**The band gaps of crystals that contain sodium**

Using GLLB-SC in GPAW 26.7.0, we calculated the band gaps of 17 crystals that contain sodium, and the results are collected in the table below. Before any of these values were calculated, the structures were relaxed using PBE. The figure for mean atomic mass is no product of the calculations: the formula fixes it.

| crystal | structure | mean atomic mass (u) | band gap (eV) |
|---|---|---|---|
| NaLiB2O4 | I-4 | 14.44 | 10.90 |
| NaC | I4_1/acd | 17.50 | 6.41 |
| NaAlO2 | Fd-3m | 20.49 | 5.62 |
| NaLiSb2F12 | R-3m | 31.34 | 8.89 |
| Na2BrCl | R-3m | 40.33 | 8.02 |
| NaInO2 | R-3m | 42.45 | 4.22 |
| Na2OsO4 | P-62m | 42.89 | 1.01 |
| CsNaF2 | R-3m | 48.47 | 10.87 |
| NaAuF4 | I4/mcm | 49.33 | 3.57 |
| NaTaO3 | P4/mbm | 50.39 | 4.57 |
| NaTaO3 | Cmcm | 50.39 | 6.70 |
| NaTaO3 | Pnma | 50.39 | 4.95 |
| K5NaSe3 | P-62m | 50.60 | 4.21 |
| Na2YAuCl6 | Fm-3m | 54.46 | 3.82 |
| Na2HgO2 | I4/mmm | 55.71 | 3.89 |
| NaBiO2 | P6_3/mmc | 65.99 | 1.97 |
| Na4Au2SbAs | Amm2 | 85.32 | 1.34 |

NaLiB2O4 has the largest band gap in the table, 10.90 eV, and Na2OsO4 the smallest band gap, 1.01 eV. As a loose trend, the mean atomic mass is lower in those crystals whose band gap is larger.

One pair that breaks the pattern is K5NaSe3 and Na2OsO4. Although K5NaSe3 has a larger band gap (4.21 eV, compared with 1.01 eV for Na2OsO4), its mean atomic mass is higher (50.60 u, compared with 42.89 u). CsNaF2 and NaAlO2 break the pattern too: CsNaF2 has the larger band gap (10.87 eV against 5.62 eV), yet its mean atomic mass, at 48.47 u, is higher than that of NaAlO2 (20.49 u). With a band gap of 10.90 eV, NaLiB2O4 nearly matches CsNaF2 at 10.87 eV, yet the two part company on mean atomic mass, with 14.44 u and 48.47 u.